We ran PBE calculations in Quantum ESPRESSO for 10 crystals with the cubic perovskite structure, and the table shows the resulting refractive index and minimum direct gap. The structures used here were relaxed beforehand with PBEsol. Keep in mind that the mean atomic mass comes from the chemical formula, not from the calculations.

<table>
<tr><th>crystal</th><th>long-wavelength refractive index</th><th>mean atomic mass (u)</th><th>minimum direct gap (eV)</th></tr>
<tr><td>KTaO3</td><td>2.314</td><td>53.6</td><td>2.8</td></tr>
<tr><td>CaTiO3</td><td>2.479</td><td>27.2</td><td>2.4</td></tr>
<tr><td>CsCdCl3</td><td>1.867</td><td>70.3</td><td>2.4</td></tr>
<tr><td>BaTiO3</td><td>2.564</td><td>46.6</td><td>2.0</td></tr>
<tr><td>SrHfO3</td><td>2.076</td><td>62.8</td><td>4.1</td></tr>
<tr><td>BaZrO3</td><td>2.206</td><td>55.3</td><td>3.4</td></tr>
<tr><td>RbCdF3</td><td>1.558</td><td>51.0</td><td>4.7</td></tr>
<tr><td>SrTiO3</td><td>2.482</td><td>36.7</td><td>2.2</td></tr>
<tr><td>KZnF3</td><td>1.540</td><td>32.3</td><td>5.6</td></tr>
<tr><td>KMgF3</td><td>1.450</td><td>24.1</td><td>7.7</td></tr>
</table>

At the upper end of the minimum direct gap range is KMgF3, with 7.7 eV. At the lower end is BaTiO3, with 2.0 eV. On the whole, refractive index and minimum direct gap move in opposite directions here: a higher refractive index usually comes with a smaller minimum direct gap. An example that goes the other way: the refractive index of BaZrO3 (2.206) is higher than that of CsCdCl3 (1.867), and still BaZrO3 has a larger minimum direct gap, 3.4 eV compared with 2.4 eV. Averaged over the 3 crystals that contain fluorine, the minimum direct gap is 6.0 eV. For the remaining crystals it is 2.8 eV.